### Elemental crystals: bulk modulus, Fermi velocity and volume per atom

Each row gives one of 6 elemental crystals, with the bulk modulus, Fermi velocity and volume per atom calculated with AM05 in Quantum ESPRESSO.

| crystal | bulk modulus (GPa) | mean Fermi velocity (×10⁵ m/s) | volume per atom (Å³) |
|---|---|---|---|
| Ru (fcc) | 346.74 | 7.091 | 13.29 |
| Mn (fcc) | 314.18 | 4.155 | 10.29 |
| Pt (fcc) | 293.93 | 4.369 | 14.93 |
| Ni (fcc) | 234.88 | 2.950 | 10.30 |
| Ta (bcc) | 209.23 | 6.158 | 17.62 |
| Hf (fcc) | 108.39 | 4.711 | 21.60 |

The highest bulk modulus is found for Ru and the lowest for Hf, with 346.74 GPa and 108.39 GPa. A larger volume per atom mostly goes with a lower bulk modulus. Compared with Mn, Ru has the larger volume per atom (13.29 Å³ against 10.29 Å³) and still the higher bulk modulus (346.74 GPa against 314.18 GPa).